**Crystals that contain tellurium: effective hole mass and minimum direct gap**

Using GPAW with PBE, we calculated the effective hole mass and minimum direct gap of 15 crystals that contain tellurium. The table summarises these values. The crystal structures used here had been relaxed beforehand with PBEsol.

```json
[
  {"crystal": "Ge2SnTe2Se", "structure": "P3m1", "hole mass (mₑ)": 0.1, "minimum direct gap (eV)": 0.38},
  {"crystal": "Cd4HgTe5", "structure": "Imm2", "hole mass (mₑ)": 0.1, "minimum direct gap (eV)": 0.43},
  {"crystal": "Cd4Te3Se", "structure": "P3m1", "hole mass (mₑ)": 0.2, "minimum direct gap (eV)": 0.43},
  {"crystal": "Cd4TeSeS2", "structure": "Pm", "hole mass (mₑ)": 0.2, "minimum direct gap (eV)": 0.32},
  {"crystal": "Zn4Te3S", "structure": "P-43m", "hole mass (mₑ)": 0.2, "minimum direct gap (eV)": 1.13},
  {"crystal": "Zn4Te3Se", "structure": "P3m1", "hole mass (mₑ)": 0.2, "minimum direct gap (eV)": 0.71},
  {"crystal": "Zn2TeS", "structure": "P-4m2", "hole mass (mₑ)": 0.2, "minimum direct gap (eV)": 1.04},
  {"crystal": "BeCd3TeSe3", "structure": "P3m1", "hole mass (mₑ)": 0.3, "minimum direct gap (eV)": 0.92},
  {"crystal": "Bi3SbTe3S3", "structure": "Cm", "hole mass (mₑ)": 0.3, "minimum direct gap (eV)": 0.70},
  {"crystal": "Mg4TeSe2S", "structure": "P3m1", "hole mass (mₑ)": 0.5, "minimum direct gap (eV)": 1.68},
  {"crystal": "FeTeS", "structure": "Pmn2_1", "hole mass (mₑ)": 0.6, "minimum direct gap (eV)": 0.51},
  {"crystal": "CsInTe3", "structure": "P2_1/c", "hole mass (mₑ)": 1.2, "minimum direct gap (eV)": 1.12},
  {"crystal": "CeTeO", "structure": "half-Heusler", "hole mass (mₑ)": 1.2, "minimum direct gap (eV)": 0.79},
  {"crystal": "SnTeO4", "structure": "Pnma", "hole mass (mₑ)": 1.7, "minimum direct gap (eV)": 1.60},
  {"crystal": "TiTe2O6", "structure": "P2_1/c", "hole mass (mₑ)": 2.2, "minimum direct gap (eV)": 3.03}
]
```

Crystals with a larger effective hole mass mostly have a larger minimum direct gap as well, although this is a tendency rather than a strict rule. Not every pair follows this. Although FeTeS has a larger effective hole mass than Zn4Te3S (0.6 mₑ against 0.2 mₑ), its minimum direct gap is smaller (0.51 eV against 1.13 eV). A similar case involves Bi3SbTe3S3 and Zn2TeS. Comparing the two, Bi3SbTe3S3 has the larger effective hole mass at 0.3 mₑ, whereas Zn2TeS has 0.2 mₑ. Even so, the minimum direct gap of Bi3SbTe3S3 is smaller than that of Zn2TeS, 0.70 eV against 1.04 eV. For the minimum direct gap, the two extremes are TiTe2O6, at 3.03 eV, and Cd4TeSeS2, at 0.32 eV. Averaged over the 3 crystals that contain oxygen, the minimum direct gap is 1.81 eV, compared with 0.78 eV for the remaining crystals.

Whether every one of these crystals can be made is not something these calculations can answer. Some exist only as calculated structures.